For 10 crystals that contain cobalt, the mean nearest-neighbour distance, density and formation energy were calculated with PBE, using GPAW 26.7.0, and are given in the following table. Measured volumes are usually a little smaller than those from PBE, and measured densities accordingly a little higher.

\begin{tabular}{lrrrr}
\hline
crystal & structure & mean nearest-neighbour distance (Å) & density (g/cm³) & formation energy (eV/atom) \\
\hline
NbCoMo2O10 & P4mm & 1.76 & 4.13 & -1.883 \\
Co3Cu3Sn2 & R-3m & 2.56 & 9.10 & 0.114 \\
CoPdGe2 & P2\_1 & 2.40 & 8.81 & -0.198 \\
HfTaGaCo3 & P-6m2 & 2.53 & 12.17 & -0.346 \\
Fe2CoNiB2 & Fmm2 & 2.14 & 7.77 & -0.244 \\
Al4CoNi3 & R3 & 2.41 & 5.76 & -0.570 \\
TiCo2MoSi2 & Pmn2\_1 & 2.37 & 6.87 & -0.678 \\
TiTa2Co9 & P-3m1 & 2.55 & 10.96 & -0.241 \\
Co2Cu4PdPt & P4mm & 2.56 & 10.95 & 0.026 \\
ZrCoP & P-62m & 2.47 & 7.13 & -1.090 \\
\hline
\end{tabular}

The density and the formation energy tend to rise together across the table. A counterexample is provided by HfTaGaCo3 and Co3Cu3Sn2. The density is 12.17 g/cm³ for HfTaGaCo3 and 9.10 g/cm³ for Co3Cu3Sn2, so that of HfTaGaCo3 is higher. The formation energy is -0.346 eV/atom for HfTaGaCo3 and 0.114 eV/atom for Co3Cu3Sn2, so that of HfTaGaCo3 is lower. With respect to the formation energy, the extremes are Co3Cu3Sn2 at 0.114 eV/atom and NbCoMo2O10 at -1.883 eV/atom.